The table lists the distance to the site's neighbours and maximum gap near the Fermi level of 7 indium-doped crystals, calculated with PBE+D3(BJ) in the unnamed code.

| crystal | crystal structure | defect | mean distance to neighbours (Å) | max. gap near the Fermi level (eV) |
|---|---|---|---|---|
| W3MoS8 | P-6m2 | In-doped, cell of 48 atoms | 2.5308 | 0.2 |
| Mo4SeS7 | P3m1 | In-doped, cell of 48 atoms | 2.6130 | 0.4 |
| Hf2SeS3 | P3m1 | In-doped, cell of 24 atoms | 2.6209 | 0.5 |
| CdCl2 | P-4m2 | In-doped, cell of 24 atoms | 2.6221 | 2.1 |
| HfS2 | CdI2 type | In-doped, cell of 27 atoms | 2.6286 | 0.9 |
| SnSbPS6 | R3 | In-doped, cell of 36 atoms | 2.6698 | 0.7 |
| MgZnCl4 | C2/m | In-doped, +1.6% biaxial strain in the (100) plane, cell of 36 atoms | 2.7270 | 2.7 |

The distance to the site's neighbours is largest for In-doped MgZnCl4, at 2.7270 Å, and smallest for In-doped W3MoS8, at 2.5308 Å. The maximum gap near the Fermi level and the distance to the site's neighbours tend to rise together: a larger maximum gap near the Fermi level usually comes with a larger distance to the site's neighbours. The tendency does not hold for In-doped CdCl2 and In-doped SnSbPS6. Although In-doped CdCl2 has a larger maximum gap near the Fermi level (2.1 eV against 0.7 eV), its distance to the site's neighbours of 2.6221 Å is smaller than the 2.6698 Å of In-doped SnSbPS6.